Point defects in crystals that contain silicon compared by change in volume per atom and distance to the site's neighbours

The following table gives calculated values of change in volume per atom and distance to the site's neighbours for 11 point defects in crystals that contain silicon. All values were obtained with PET-MAD-S 1.6 in UPET.

| crystal | crystal structure | defect | change in volume (%) | mean distance to neighbours (Å) |
|---|---|---|---|---|
| Ta2NbSi6 | C222 | 16.7% Al | 2.15 | 2.87 |
| SiSn | R3m | 5% Bi | 0.64 | 2.81 |
| LaZr3Si4 | Pm | 16.7% Nb, −0.75% biaxial strain in the (001) plane | -1.21 | 2.76 |
| MoSiGe | I4mm | Ga-doped, cell of 27 atoms | 0.64 | 2.68 |
| PtSi | Pnma | 25% Pd, −2% biaxial strain in the (001) plane | 0.02 | 2.66 |
| TiTaSi4 | Amm2 | W-doped, cell of 30 atoms | 0.01 | 2.64 |
| Ta2Si | I4/mcm | Cu-doped, cell of 24 atoms | 0.16 | 2.61 |
| CaSi2 | R-3m | 3.12% Sb, −1.2% biaxial strain in the (0001) plane | 0.50 | 2.59 |
| LaRuSi | P4/nmm | Al-doped, cell of 24 atoms | 1.31 | 2.53 |
| Si | diamond | 3.12% P | -0.72 | 2.34 |
| SnGeSiC | Pm | 8.33% B | 0.67 | 2.13 |

Comparing the distance to the site's neighbours with the change in volume per atom across the table reveals no consistent pattern.